## Crystals that contain niobium compared by band gap and refractive index

Each of the 16 crystals that contain niobium in the table has its band gap and refractive index listed, as calculated with PBEsol in VASP 6.6.1.

```
crystal           structure  band gap (eV)  long-wavelength refractive index
Ba3TaNbO8               R3m           4.45                             1.959
YNbO4                I4_1/a           3.83                             2.207
Ba2NbInO6             Fm-3m           3.63                             2.219
NbGaF8                 Cmmm           3.48                             1.595
NbInO4                 P2/c           3.22                             2.301
ScNbSiGeO8            I-4m2           3.13                             2.206
SrCa3Nb2O9            P-3m1           3.00                             2.006
Lu2TaNbSi4O16         P-4m2           2.84                             2.076
Ca2ScNbO6              Pmm2           2.44                             2.154
BaSrNbBiO6              I-4           2.21                             2.449
LiNbCl6                 R-3           2.07                             2.096
AgNbO3                  R3c           1.78                             2.693
TaNbV2O10                P4           1.68                             2.369
NbPb2BiO6              Amm2           1.54                             2.482
KNbO2              P6_3/mmc           1.21                             2.895
NbFeBi         half-Heusler           0.60                             5.119
```

The band gap and the refractive index tend to move in opposite directions: a larger band gap usually comes with a lower refractive index. An exception appears with YNbO4 (band gap 3.83 eV, refractive index 2.207) and SrCa3Nb2O9 (band gap 3.00 eV, refractive index 2.006): the crystal with the larger band gap, YNbO4, has the higher refractive index. Ba2NbInO6 and Lu2TaNbSi4O16 also go against the tendency. The band gap of Ba2NbInO6 is larger, at 3.63 eV compared with 2.84 eV for Lu2TaNbSi4O16, but its refractive index is higher, with 2.219 against 2.076. Of all entries, NbFeBi has the highest refractive index (5.119) and NbGaF8 the lowest refractive index (1.595).